### Electron affinity and minimum direct gap across films with (11-20) faces

Below are the electron affinity and minimum direct gap of 14 films with (11-20) faces, each calculated with HSEsol using VASP. The geometries come from an earlier relaxation with r2SCAN.

```
crystal            crystal structure             film  electron affinity (eV)  minimum direct gap (eV)
InN(11-20)                  wurtzite            7.1 Å                    4.72                    1.341
AlInAs2(11-20)                  P3m1            6.2 Å                    4.25                    1.918
Si2Ge2SnC(11-20)                P3m1            3.8 Å                    4.13                    1.371
ZnSiN2(11-20)                   P3m1            4.6 Å                    4.02                    2.338
B3SbAs2(11-20)                  P3m1            3.5 Å                    3.88                    2.193
MgCdSe2(11-20)                  R-3m            3.9 Å                    3.87                    2.112
InCdSbS(11-20)                   R3m            8.8 Å                    3.76                    1.759
RbPb2AsBr2(11-20)              P-6m2            8.6 Å                    3.24                    1.323
Si2GeSn(11-20)                  P3m1  8.2 Å, H-capped                    3.19                    2.496
Si3Sn(11-20)                    P3m1  8.0 Å, H-capped                    3.07                    2.497
ScAl2InN4(11-20)                P3m1            8.3 Å                    2.96                    2.507
Si2Ge(11-20)                    P3m1  3.9 Å, H-capped                    2.66                    2.831
AlBN2(11-20)                    P3m1            7.1 Å                    2.12                    3.712
Y2ScAlO6(11-20)                P-6m2            3.5 Å                    1.93                    5.037
```

As a rule, the minimum direct gap is smaller where the electron affinity is larger, with some exceptions. AlInAs2(11-20) and RbPb2AsBr2(11-20) do not fit the tendency. With 4.25 eV against 3.24 eV, AlInAs2(11-20) has the larger electron affinity, while its minimum direct gap of 1.918 eV is larger than the 1.323 eV of RbPb2AsBr2(11-20). The 4 crystals that contain aluminium have a mean minimum direct gap of 3.293 eV. The others average 2.026 eV. Y2ScAlO6(11-20) has the largest minimum direct gap here (5.037 eV), while RbPb2AsBr2(11-20) has the smallest (1.323 eV).